Calculations with HSE06+D3(BJ) in the unnamed plane-wave code gave the band gap, ionisation energy and electron affinity of 6 films that contain nitrogen, which are listed in the table. All crystal structures came from an earlier relaxation with PBEsol.

| crystal | crystal structure | film | band gap (eV) | ionisation energy (eV) | electron affinity (eV) |
|---|---|---|---|---|---|
| SiGeSnN4(010) | P2_1/m | 7.8 Å | 1.19 | 6.3 | 5.105 |
| AlN(001) | rock salt | 4.0 Å | 4.07 | 5.6 | 1.526 |
| Sc5AlN6(100) | C2/m | 19.9 Å | 1.05 | 3.9 | 2.803 |
| Sc4InN5(100) | C2/m | 18.4 Å | 0.46 | 3.6 | 3.176 |
| YSc3InN5(110) | I4mm | 4.6 Å | 1.86 | 3.8 | 1.921 |
| Y2ScGaN4(11-20) | R3m | 8.2 Å | 1.61 | 3.5 | 1.937 |

The largest band gap in the table belonged to AlN(001) (4.07 eV), the smallest to Sc4InN5(100) (0.46 eV). Where the band gap was larger, the electron affinity was mostly smaller. An example that did not follow was SiGeSnN4(010) against Sc5AlN6(100). The band gap was 1.19 eV for SiGeSnN4(010) and 1.05 eV for Sc5AlN6(100), yet the electron affinity of SiGeSnN4(010) (5.105 eV) was larger than that of Sc5AlN6(100) (2.803 eV).